Below are minimum direct gaps for 7 crystals of space group I-4m2. The values were computed with SCAN, using VASP. The crystal structures were relaxed beforehand with PBEsol. Unlike the other values, the mean atomic mass is not computed. It is derived from the formula.

```
crystal   mean atomic mass (u)  minimum direct gap (eV)
Sc2GeTe4                  96.1                     0.38
LiZnAgS2                  48.9                     1.37
Al2GaN3                   27.6                     3.70
MgZn2O3                   33.8                     1.89
Al2InN3                   35.1                     2.20
ScAl2N3                   23.5                     2.95
In5SbP4                   82.0                     0.32
```

The table shows a tendency toward a smaller minimum direct gap in crystals with a higher mean atomic mass. Against the tendency: mean atomic mass 96.1 u for Sc2GeTe4 and 82.0 u for In5SbP4, minimum direct gap 0.38 eV and 0.32 eV. The minimum direct gap of Sc2GeTe4 is thus larger despite its higher mean atomic mass.